# Band gap and ionisation energy of films that contain bromine: calculated values

Using VASP with HSE06, I calculated the band gap and ionisation energy of 6 films that contain bromine, and these are the values. The geometries used here had been relaxed with LDA in advance.

| crystal | crystal structure | film | band gap (eV) | ionisation energy (eV) |
|---|---|---|---|---|
| Zn2AsBr(11-20) | R3m | 6.1 Å | 2.321 | 5.782 |
| K2BrCl(11-20) | R-3m | 8.8 Å | 5.298 | 6.539 |
| Ge2Sn2Br(0001) | – | 14 Å, H-capped, Br at the surface | 0.272 | 5.735 |
| Li5Br2Cl3(11-20) | R-3m | 3.6 Å | 5.928 | 7.512 |
| BaSrCuBrO2(11-20) | R3m | 4.1 Å | 2.875 | 4.158 |
| Y3C2Br(11-20) | P-3m1 | 7.2 Å | 0.996 | 2.837 |

At the top of the range in band gap is Li5Br2Cl3(11-20) with 5.928 eV, at the bottom Ge2Sn2Br(0001) with 0.272 eV. The ionisation energy and the band gap tend to go together: a higher ionisation energy mostly comes with a larger band gap. One exception is Zn2AsBr(11-20): its ionisation energy is higher than that of BaSrCuBrO2(11-20) (5.782 eV against 4.158 eV), yet its band gap is smaller (2.321 eV against 2.875 eV).